**Results for crystals that contain indium: mean nearest-neighbour distance, density and minimum direct gap**

The table lists mean nearest-neighbour distance, density and minimum direct gap for 11 crystals that contain indium, calculated with PBE in VASP.

| crystal | mean nearest-neighbour distance (Å) | density (g/cm³) | minimum direct gap (eV) |
|---|---|---|---|
| LuInCu2O4 (P-3m1) | 1.938 | 6.90 | 0.834 |
| Sr2In2O5 (Ima2) | 2.189 | 5.54 | 0.993 |
| LaIn3B4O12 (R32) | 1.554 | 4.99 | 3.518 |
| Sc6InN7 (R-3m) | 2.265 | 4.87 | 1.181 |
| GaIn3S6 (R3) | 2.525 | 4.62 | 0.383 |
| Sc3InN4 (Pmm2) | 2.151 | 4.54 | 1.372 |
| AlIn4P5 (I-4) | 2.480 | 4.23 | 0.925 |
| Cs2LiInBr6 (Fm-3m) | 2.975 | 4.22 | 1.571 |
| Li2AlInI6 (Fm-3m) | 3.111 | 3.55 | 1.480 |
| Al3InP4 (R3m) | 2.399 | 3.00 | 1.890 |
| Na3In2Cl5 (C2/m) | 2.870 | 2.90 | 3.008 |

The density is highest for LuInCu2O4 and lowest for Na3In2Cl5, at 6.90 g/cm³ and 2.90 g/cm³. As a rule, though not without exceptions, a crystal with a higher density has a smaller mean nearest-neighbour distance. The comparison between Sc6InN7 and Sc3InN4 breaks the pattern. The density is 4.87 g/cm³ for Sc6InN7 and 4.54 g/cm³ for Sc3InN4, but the mean nearest-neighbour distance of Sc6InN7, 2.265 Å, is larger than the 2.151 Å found for Sc3InN4. Crystals that contain oxygen, 3 in all, show a mean density of 5.81 g/cm³. For the others the mean is 3.99 g/cm³.